# Crystals of space group R3m: mean nearest-neighbour distance and minimum optical phonon frequency

vdW-DF-cx calculations in SIESTA 5.4.2 gave the mean nearest-neighbour distance and minimum optical phonon frequency listed here for 14 crystals of space group R3m.

\begin{tabular}{lrr}
\hline
crystal & mean nearest-neighbour distance (Å) & min. optical phonon at Γ (cm⁻¹) \\
\hline
ZnGeN2 & 1.893 & 122.46 \\
MgGeN2 & 1.902 & 144.39 \\
Al2PN & 2.044 & 146.28 \\
GaSe & 2.480 & 57.23 \\
ZnCdSe2 & 2.502 & 43.52 \\
Mg2PBr & 2.527 & 53.04 \\
AlAgPCl & 2.560 & -73.24 \\
ZnHgTeSe & 2.573 & 22.46 \\
AlHgSbSe & 2.574 & 29.66 \\
GaInSbAs & 2.580 & 39.97 \\
Mg2AsBr & 2.594 & 49.17 \\
CaZnTeSe & 2.598 & 34.94 \\
GaIn3Sb2As2 & 2.674 & 28.75 \\
InAlSb2 & 2.726 & 36.74 \\
\hline
\end{tabular}

In most pairs of crystals, the one with the higher minimum optical phonon frequency has the smaller mean nearest-neighbour distance. InAlSb2 goes against this: its minimum optical phonon frequency is higher than that of AlAgPCl (36.74 cm⁻¹ against -73.24 cm⁻¹), yet its mean nearest-neighbour distance is larger (2.726 Å against 2.560 Å). The largest mean nearest-neighbour distance belongs to InAlSb2 (2.726 Å), the smallest to ZnGeN2 (1.893 Å). In the phonon table, negative values mark imaginary frequencies, and any such value means the structure is unstable in this form.